Calculated change in volume per atom and distance to the site's neighbours for point defects in crystals that contain tellurium

Below you'll find 18 point defects in crystals that contain tellurium with their change in volume per atom and distance to the site's neighbours. These are calculated values. The method was HSE06, run in VASP 6.6.1.

```
crystal      crystal structure                      defect  change in volume (%)  mean distance to neighbours (Å)
Cu2HgSiTe4               I-42m  Sb-doped, cell of 40 atoms                  2.13                             2.83
CdTe                  wurtzite  Sn-doped, cell of 36 atoms                  1.57                             3.06
CdCuAgSiTe4                I-4  Au-doped, cell of 40 atoms                 -1.50                             2.75
CuAgHgSnTe4                I-4  Mg-doped, cell of 40 atoms                  2.40                             2.78
ZnTe               zinc blende                    12.5% Cd                  2.62                             2.78
Ga2Te5                    I4/m  Pb-doped, cell of 56 atoms                  1.33                             2.99
AgInTe2                  P-4m2  Si-doped, cell of 32 atoms                 -0.90                             2.59
InCuTe2                  I-42d                      25% Bi                  0.89                             2.78
PbTe                 rock salt  Ca-doped, cell of 32 atoms                 -0.12                             3.22
BeTe               zinc blende   S-doped, cell of 54 atoms                 -1.40                             2.20
CuAgHgGeTe4                I-4  Cd-doped, cell of 40 atoms                  0.31                             2.87
MgTe                  wurtzite                    4.17% Be                 -1.65                             2.50
MgCu2GeTe4               I-42m                       5% As                 -1.74                             2.43
Mg2AlAgTe4               I-42m   S-doped, cell of 40 atoms                 -1.89                             2.49
VAg3Te4                  P-43m                      25% Bi                 -1.39                             2.77
Te                      P3_121                    11.1% Be                 -4.90                             2.40
Cu2HgSnTe4               I-42m                      10% Pb                  4.49                             3.09
GaCuTe2                  I-42d                      25% Ge                  1.61                             2.75
```

Cu2HgSnTe4 with 10% Pb has the largest change in volume per atom in the table, at 4.49 %. Te with 11.1% Be has the smallest, at -4.90 %. Crystals with a larger change in volume per atom mostly have a larger distance to the site's neighbours as well. It is a tendency, not a strict rule. Mg-doped CuAgHgSnTe4 and Ca-doped PbTe go against this. Mg-doped CuAgHgSnTe4 has the larger change in volume per atom, 2.40 % against -0.12 %. Yet its distance to the site's neighbours is smaller, 2.78 Å against 3.22 Å.